### Crystals of three elements: formation energy and volume per atom

The table lists the formation energy and volume per atom of 11 crystals of three elements. All values were calculated with HSE06 in VASP 6.6.1.

```json
[
  {"crystal": "Ga2Te2Se", "structure": "Cc", "formation energy (eV/atom)": -0.5145, "volume per atom (Å³)": 30.08},
  {"crystal": "CdHg5Se6", "structure": "P31m", "formation energy (eV/atom)": -0.3740, "volume per atom (Å³)": 29.45},
  {"crystal": "CdPbP2", "structure": "I-42d", "formation energy (eV/atom)": 0.0589, "volume per atom (Å³)": 26.82},
  {"crystal": "Ga4Sb3P", "structure": "P-43m", "formation energy (eV/atom)": -0.2617, "volume per atom (Å³)": 26.56},
  {"crystal": "Ga2SbAs", "structure": "P3m1", "formation energy (eV/atom)": -0.3094, "volume per atom (Å³)": 25.86},
  {"crystal": "KZnP", "structure": "P6_3/mmc", "formation energy (eV/atom)": -0.5133, "volume per atom (Å³)": 24.73},
  {"crystal": "NaBeSb", "structure": "P6_3/mmc", "formation energy (eV/atom)": -0.2607, "volume per atom (Å³)": 23.13},
  {"crystal": "Mg2AuAs", "structure": "Heusler", "formation energy (eV/atom)": -0.4733, "volume per atom (Å³)": 18.57},
  {"crystal": "SrCN2", "structure": "R-3m", "formation energy (eV/atom)": -0.9132, "volume per atom (Å³)": 17.30},
  {"crystal": "B2SbP", "structure": "P-4m2", "formation energy (eV/atom)": 0.0550, "volume per atom (Å³)": 14.47},
  {"crystal": "Li3PO4", "structure": "I-42m", "formation energy (eV/atom)": -2.5405, "volume per atom (Å³)": 9.60}
]
```

In this set, the formation energy does not follow the volume per atom in any clear way.